**Crystals that contain silver: elastic constant C12, maximum zone-centre phonon frequency without LO shift and mean nearest-neighbour distance**

Calculated with PBEsol in the unnamed code, the elastic constant C12, maximum zone-centre phonon frequency without LO shift and mean nearest-neighbour distance of 14 crystals that contain silver are collected in the table below.

```
crystal              C12 (GPa)  max. phonon at Γ, no LO shift (cm⁻¹)  mean nearest-neighbour distance (Å)
InAg6Sn (P-6m2)          86.81                                   167                                 2.91
LiAg2 (CdI2 type)        69.17                                   358                                 2.76
CuAg (WC type)          119.58                                   218                                 2.69
TiAgRhRu (F-43m)        205.76                                   208                                 2.67
Cu2AgPt (I-4m2)         179.07                                   217                                 2.66
AlAgRhRu (F-43m)        185.35                                   272                                 2.64
InCu4Ag (F-43m)         108.65                                   319                                 2.59
CuAgSi (P6_3/mmc)       120.39                                   275                                 2.54
Al3NiAg (P3m1)           79.94                                   373                                 2.47
Al3AgAs2Se2 (P-4m2)      32.58                                   392                                 2.46
ZnAg2SiSe4 (I-4)         55.16                                   385                                 2.39
BeAg2SnSe4 (I-4)         53.57                                   471                                 2.37
Na2TlAgO2 (I4mm)         16.73                                   533                                 2.15
GaAg2BS4 (I-4)           75.51                                   613                                 2.12
```

Of all entries, TiAgRhRu shows the highest elastic constant C12 and Na2TlAgO2 the lowest, with 205.76 GPa and 16.73 GPa respectively. The elastic constant C12 and the maximum zone-centre phonon frequency without LO shift tend to move in opposite directions: crystals with a higher elastic constant C12 mostly show a lower maximum zone-centre phonon frequency without LO shift. With an elastic constant C12 of 185.35 GPa, AlAgRhRu exceeds InAg6Sn (86.81 GPa) in this respect, yet the maximum zone-centre phonon frequency without LO shift of AlAgRhRu, 272 cm⁻¹, is higher than that of InAg6Sn, 167 cm⁻¹.